## Substitution energy and density of states near the Fermi level, computed for silver-doped crystals

This table lists substitution energy and density of states near the Fermi level for 11 silver-doped crystals, all calculated with PBEsol in Quantum ESPRESSO.

| crystal | crystal structure | defect | substitution energy (eV) | DOS within 0.4 eV of the Fermi level (states/eV per atom) |
|---|---|---|---|---|
| FeRh | CsCl type | Ag-doped, cell of 32 atoms | 1.09 | 1.036 |
| NiCu | P4/mmm | Ag-doped, cell of 32 atoms | 0.49 | 1.447 |
| Al3NiPtRh | Amm2 | Ag-doped, cell of 24 atoms | 1.17 | 0.424 |
| VMn | CsCl type | Ag-doped, cell of 32 atoms | 3.14 | 0.650 |
| InPt3 | Cu3Au type | Ag-doped, cell of 32 atoms | 1.88 | 0.724 |
| LiRh2As | Heusler | Ag-doped, cell of 32 atoms | 1.88 | 0.542 |
| LiMg7 | P-6m2 | Ag-doped, cell of 24 atoms | −0.35 | 0.382 |
| Ir | fcc | Ag-doped, cell of 27 atoms | 1.74 | 0.991 |
| TiAl3Cu | P3m1 | Ag-doped, cell of 30 atoms | 0.56 | 0.573 |
| LaCd2Ru2B | P4/mmm | Ag-doped, cell of 24 atoms | 0.25 | 0.550 |
| Ti3Au | Pm-3n | Ag-doped, cell of 32 atoms | 1.49 | 1.105 |

If you try to line up substitution energy against density of states near the Fermi level here, no pattern really shows up. The highest substitution energy in the table belongs to Ag-doped VMn, at 3.14 eV, and the lowest to Ag-doped LiMg7, at −0.35 eV.

We treat the defects as neutral, with energies for atoms exchanged with the pure elements.